With Quantum ESPRESSO 7.5, the density of states near the Fermi level and defect formation energy were computed at the PBEsol level for 8 point defects in crystals that contain niobium, which are collected in the following table.

| crystal | crystal structure | defect | DOS within 0.4 eV of the Fermi level (states/eV per atom) | defect formation energy (eV) |
|---|---|---|---|---|
| ZrTaNb2N4 | P-6m2 | H interstitial, cell of 33 atoms | 0.253 | 0.68 |
| ZrTiNbN3 | I4mm | Nb-on-Zr antisite, cell of 30 atoms | 0.419 | 1.34 |
| Ti4NbN5 | C2/m | B interstitial, cell of 31 atoms | 0.390 | 4.28 |
| Nb2Mo2CN3 | P3m1 | C-on-N antisite (site 2 of 3), cell of 32 atoms | 0.277 | 1.48 |
| Ta2NbC3 | I4/mmm | Nb vacancy, cell of 29 atoms | 0.270 | 4.33 |
| NbVC2 | R-3m | N interstitial, cell of 29 atoms | 0.433 | 2.22 |
| NbAlCo2 | P4/mmm | Al vacancy, cell of 31 atoms | 0.924 | 4.01 |
| Ti2TaNbC4 | R3m | Ta-on-Nb antisite, cell of 32 atoms | 0.294 | −0.15 |

Among the listed crystals, the density of states near the Fermi level of the Al vacancy in NbAlCo2 is highest and that of the H interstitial in ZrTaNb2N4 is lowest, with 0.924 states/eV per atom and 0.253 states/eV per atom respectively. No clear relation between the defect formation energy and the density of states near the Fermi level is seen in this table. Only neutral defects are included, and their energies are taken relative to the pure elements with which atoms are exchanged.